### Computed Poisson's ratio, Debye temperature and longitudinal speed of sound for a set of crystals that contain carbon

This entry collects the Poisson's ratio, Debye temperature and longitudinal speed of sound of 10 crystals that contain carbon. The values are results of PBEsol calculations performed with VASP 6.6.1. The column of mean atomic mass is derived from the chemical formulae rather than from the calculations. These calculations leave open whether every crystal listed can be synthesised. Several of them exist only on paper.

| crystal | structure | Poisson's ratio | mean atomic mass (u) | elastic Debye temperature (K) | longitudinal speed of sound (km/s) |
|---|---|---|---|---|---|
| Si3C5 | P-43m | 0.161 | 18.0 | 1279.54 | 12.9 |
| Ti4CN3 | P4/mmm | 0.212 | 30.7 | 965.52 | 10.3 |
| Si3C | Imm2 | 0.266 | 24.1 | 701.39 | 9.2 |
| HfTi3C4 | Pm-3m | 0.211 | 46.3 | 757.22 | 8.3 |
| Si3SnC2 | P321 | 0.225 | 37.8 | 622.97 | 7.7 |
| MoC | P6_3/mmc | 0.362 | 54.0 | 504.24 | 7.3 |
| Nb2W2CN | P4mm | 0.266 | 96.6 | 528.70 | 6.6 |
| TaNbC2 | Pmm2 | 0.315 | 74.5 | 505.32 | 6.6 |
| LuNi2B2C | I4/mmm | 0.329 | 54.3 | 463.05 | 6.0 |
| KSrCO3F | P-6m2 | 0.298 | 29.4 | 360.10 | 5.1 |

The Debye temperature generally decreases as the Poisson's ratio increases. Where the Poisson's ratio is higher, the Debye temperature is for the most part lower. Compare MoC and KSrCO3F: the Poisson's ratio is higher for MoC (0.362 against 0.298), whereas the Debye temperature of MoC is higher (504.24 K against 360.10 K). This does not follow the tendency. The Poisson's ratio ranges from 0.161 for Si3C5 to 0.362 for MoC. Taking separately the 3 crystals that contain silicon, one obtains a mean Poisson's ratio of 0.217. The remaining crystals give 0.285.